# Results for crystals that contain aluminium: formation energy and band gap

Using Quantum ESPRESSO, PBEsol calculations were carried out for 7 crystals that contain aluminium. The table holds their calculated formation energy and band gap. The mean atomic mass in the table was not a calculated result but followed from the formula.

```
crystal         structure  formation energy (eV/atom)  band gap (eV)  mean atomic mass (u)
AlIn6As2N5            R3m                       0.029            0.0                 66.84
LiAl4Ag3O8             C2                      -2.079            1.3                 35.40
AlIn3Cu4O8           C2/m                      -1.377            0.6                 47.10
Al3Sb3As4N2          P3m1                       0.065            0.0                 64.49
Y3AlO6                 Cm                      -3.396            3.8                 38.97
Sc6Al3Ga2InN12        P-1                      -1.329            1.2                 32.21
Al3CuPt              I4mm                      -0.420            0.0                 67.91
```

Where the band gap was larger, the formation energy was usually lower. Sc6Al3Ga2InN12 and AlIn3Cu4O8 went against this tendency. Sc6Al3Ga2InN12 had the larger band gap (1.2 eV against 0.6 eV), yet its formation energy (-1.329 eV/atom) was higher than that of AlIn3Cu4O8 (-1.377 eV/atom). For the 3 entries that contain oxygen, the mean band gap came to 1.9 eV. For the others it came to 0.3 eV.

As is usual for PBEsol, the calculated band gaps were likely smaller than measured ones.